We calculated the Poisson's ratio and elastic constant C12 of 6 crystals that contain titanium with SevenNet-l3i5+D3(BJ), using SevenNet 0.13.0, and list them in the following table.

<table>
<tr><th>crystal</th><th>structure</th><th>Poisson's ratio</th><th>C12 (GPa)</th></tr>
<tr><td>TiSiO4</td><td>F-43m</td><td>0.40</td><td>96</td></tr>
<tr><td>TiSnS4</td><td>P-3m1</td><td>0.25</td><td>41</td></tr>
<tr><td>MgTiO3</td><td>cubic perovskite</td><td>0.30</td><td>105</td></tr>
<tr><td>TiSiS4</td><td>P-4m2</td><td>0.27</td><td>2</td></tr>
<tr><td>TiSnPb2O6</td><td>P4mm</td><td>0.29</td><td>82</td></tr>
<tr><td>Ti2Si3C5</td><td>R3m</td><td>0.36</td><td>112</td></tr>
</table>

The elastic constant C12 is highest for Ti2Si3C5, at 112 GPa, and lowest for TiSiS4, at 2 GPa. A higher elastic constant C12 mostly goes with a higher Poisson's ratio, though not in every case. The trend does not hold for TiSnS4 and TiSiS4, among others: TiSnS4 has the higher elastic constant C12 of the two (41 GPa against 2 GPa) but a lower Poisson's ratio (0.25 against 0.27). A mean elastic constant C12 of 94 GPa holds for the 3 crystals that contain oxygen, compared with 52 GPa for the remaining ones.